The table lists formation energy, density, volume per atom and band gap for 11 crystals that contain chlorine. We compute every value with PBE+D3, running CP2K.

| crystal | formation energy (eV/atom) | density (g/cm³) | volume per atom (Å³) | band gap (eV) |
|---|---|---|---|---|
| LiH2ClO (Cmcm) | -1.442 | 1.841 | 10.894 | 5.555 |
| Li3ClO (Pm-3m) | -1.969 | 2.130 | 11.270 | 5.094 |
| CsRbCl2 (R-3m) | -2.153 | 2.865 | 41.921 | 4.713 |
| NaInCl4 (C2/m) | -1.502 | 2.977 | 25.998 | 3.031 |
| NaAgCl2 (R-3m) | -1.250 | 3.793 | 22.084 | 2.429 |
| CsPbCl3 (cubic perovskite) | -1.724 | 3.998 | 37.090 | 2.028 |
| InAgCl4 (C2/m) | -1.014 | 3.968 | 25.424 | 1.678 |
| InAuCl4 (C2/m) | -0.762 | 4.714 | 26.629 | 0.750 |
| Cu3BiP2Cl2 (Fmm2) | -0.147 | 5.423 | 20.382 | 0.170 |
| Cu3SbP2Cl2 (Fmm2) | -0.107 | 4.528 | 20.411 | 0.000 |
| AlAuCl4 (R-3m) | -0.557 | 4.594 | 22.032 | 0.000 |

If we compare any two crystals, the one with the larger band gap most often has the lower density. One exception shows up with InAuCl4 and Cu3SbP2Cl2: InAuCl4 has the larger band gap (0.750 eV against 0.000 eV), and still its density is higher, 4.714 g/cm³ against 4.528 g/cm³.

PBE+D3 tends to give band gaps that are smaller than measured.